Calculated substitution energy, change in volume per atom and distance to the site's neighbours for aluminium-doped crystals

We used MACE with MACE-MPA-0+D3(BJ) to calculate the substitution energy, change in volume per atom and distance to the site's neighbours of 11 aluminium-doped crystals. The table shows what came out.

```
crystal     crystal structure                                                                defect  substitution energy (eV)  change in volume (%)  mean distance to neighbours (Å)
SnS2                CdI2 type  Al-doped, −1.6% biaxial strain in the (0001) plane, cell of 54 atoms                     -1.15                  -0.3                             2.45
ZnO               zinc blende                                            Al-doped, cell of 32 atoms                     -3.24                  -0.8                             1.80
Ga4As3P                  P3m1                                            Al-doped, cell of 32 atoms                     -0.24                   0.0                             2.42
GeSnS4                 I4_1/a                                            Al-doped, cell of 60 atoms                     -1.39                  -0.6                             2.26
Ga3InSe4                 P3m1                                            Al-doped, cell of 32 atoms                     -0.55                  -1.1                             2.44
Cu2ZnSnSe4                I-4                                            Al-doped, cell of 32 atoms                     -1.13                  -1.6                             2.41
ZnGeN2                    R3m                                            Al-doped, cell of 28 atoms                     -2.68                  -0.6                             1.89
ZrSnSe3S                 P3m1                                            Al-doped, cell of 24 atoms                     -0.63                  -1.2                             2.58
Zn6SeS5                  P3m1                                            Al-doped, cell of 36 atoms                     -0.30                  -0.3                             2.28
Ba2ZnGe2O7            P-42_1m                                            Al-doped, cell of 24 atoms                     -1.52                   0.1                             1.78
InSb                 wurtzite                                            Al-doped, cell of 36 atoms                     -0.10                  -1.1                             2.67
```

Of all the crystals in the table, Al-doped InSb has the highest substitution energy (-0.10 eV) and Al-doped ZnO the lowest (-3.24 eV). When we compare the distance to the site's neighbours with the substitution energy, we see that a larger distance to the site's neighbours usually comes with a higher substitution energy. Al-doped SnS2 and Al-doped Zn6SeS5 depart from this pattern. The distance to the site's neighbours is larger for Al-doped SnS2 (2.45 Å) than for Al-doped Zn6SeS5 (2.28 Å), yet the substitution energy of Al-doped SnS2, at -1.15 eV, is lower than the -0.30 eV found for Al-doped Zn6SeS5. Al-doped ZrSnSe3S and Al-doped Ga4As3P also break the pattern: Al-doped ZrSnSe3S has the larger distance to the site's neighbours (2.58 Å against 2.42 Å), yet its substitution energy of -0.63 eV is lower than the -0.24 eV of Al-doped Ga4As3P. For the 5 crystals in the table that contain zinc, the mean substitution energy comes to -1.77 eV. For all the others it is -0.68 eV. If we only looked at the distance to the site's neighbours, Al-doped ZnO and Al-doped Ba2ZnGe2O7 would seem alike (1.80 Å and 1.78 Å), but the substitution energy separates them clearly (-3.24 eV against -1.52 eV). The defect energies are for neutral defects, where atoms are exchanged with the pure elements.